Crystals that contain antimony: minimum direct gaps

I calculated the minimum direct gaps of 13 crystals that contain antimony with mBJ, using VASP 6.6.1, and the values are collected in the table below. The atomic positions and cells were taken from a prior PBEsol relaxation. The mean atomic mass I list is simply worked out from the formula of each crystal.

```
crystal             minimum direct gap (eV)  mean atomic mass (u)
GaSb (zinc blende)                      0.9                    96
InCdSbS4 (I-4)                          1.9                    68
Sr2GaSbO6 (P4/mbm)                      2.2                    46
Ga2SbAs (P-4m2)                         0.7                    84
Al2Ga3InSb6 (P31m)                      0.6                    92
Ti2TlSbO6 (Amm2)                        2.1                    52
CdSb2O6 (P-31m)                         3.8                    50
Na2Sb2TeSe3 (Pm)                        1.4                    82
Ga2In2SbP3 (Cmm2)                       0.8                    73
AlGaSbP (P3m1)                          0.2                    62
Sr4Sb2O (I4/mmm)                        1.6                    87
SrSb2O6 (P-31m)                         5.0                    47
Al3GaSb4 (Amm2)                         1.1                    80
```

The spread in minimum direct gap is set by SrSb2O6, at 5.0 eV, and AlGaSbP, at 0.2 eV. Where the minimum direct gap is larger, the mean atomic mass is mostly lower. Compare Sr4Sb2O with AlGaSbP. The minimum direct gap of Sr4Sb2O is 1.6 eV, that of AlGaSbP 0.2 eV, but the mean atomic mass of Sr4Sb2O, 87 u, is higher than that of AlGaSbP, 62 u.